We calculated the minimum direct gaps of 6 crystals that contain iodine with LDA. The runs were done in PySCF 2.15.1. The table below collects the results. All structures had been relaxed with PBE before these calculations. We list the mean atomic mass for reference. It derives from the formula, not from the calculations.

| crystal | structure | minimum direct gap (eV) | mean atomic mass (u) |
|---|---|---|---|
| RbIO3 | R3m | 2.674 | 52.1 |
| K2IBr | P4/mmm | 3.004 | 71.2 |
| CsRbICl | P4mm | 3.696 | 95.2 |
| CuI | zinc blende | 0.976 | 95.2 |
| RbGeI3 | cubic perovskite | 0.520 | 107.8 |
| Cs3La3Si2I4 | Cc | 0.484 | 114.9 |

The minimum direct gap spans from 0.484 eV for Cs3La3Si2I4 to 3.696 eV for CsRbICl. We observe an inverse trend between the mean atomic mass and the minimum direct gap. Exceptions may occur. CsRbICl and RbIO3 run against this trend. CsRbICl has the higher mean atomic mass (95.2 u against 52.1 u). Yet its minimum direct gap is larger (3.696 eV against 2.674 eV).